Calculated band gap and effective electron mass of crystals that contain magnesium

We report here the band gap and effective electron mass of 8 crystals that contain magnesium. Each value comes from a PBE+D3(BJ) calculation run in GPAW 26.7.0. These calculations start from structures that had previously been relaxed with PBE.

| crystal | band gap (eV) | electron mass (mₑ) |
|---|---|---|
| MgSO4 (Cmcm) | 5.42 | 0.493 |
| NaMgBO3 (C2/c) | 3.65 | 0.465 |
| MgZnGe2O6 (C2/c) | 2.42 | 0.312 |
| MgZn5O6 (R3) | 1.13 | 0.188 |
| Ba4MgZnAs4 (I222) | 0.72 | 0.375 |
| MgZnCdSe3 (P3m1) | 1.04 | 0.111 |
| Mg3ZnO4 (Cmmm) | 3.20 | 0.299 |
| MgSiO3 (R32) | 4.86 | 0.378 |

Of all entries, MgZnCdSe3 shows the smallest effective electron mass, 0.111 mₑ, and MgSO4 the largest, 0.493 mₑ. The effective electron mass and the band gap tend to rise together: a larger effective electron mass usually comes with a larger band gap. Not every pair follows the rule. For Ba4MgZnAs4 the effective electron mass is 0.375 mₑ and for MgZn5O6 it is 0.188 mₑ, yet the band gap of Ba4MgZnAs4 (0.72 eV) is smaller than that of MgZn5O6 (1.13 eV). Crystals that contain zinc, of which there are 5, show a mean effective electron mass of 0.257 mₑ, while the other crystals average 0.445 mₑ. Ba4MgZnAs4 and MgSiO3 have nearly the same effective electron mass (0.375 mₑ and 0.378 mₑ), but their band gap differs clearly: 0.72 eV against 4.86 eV.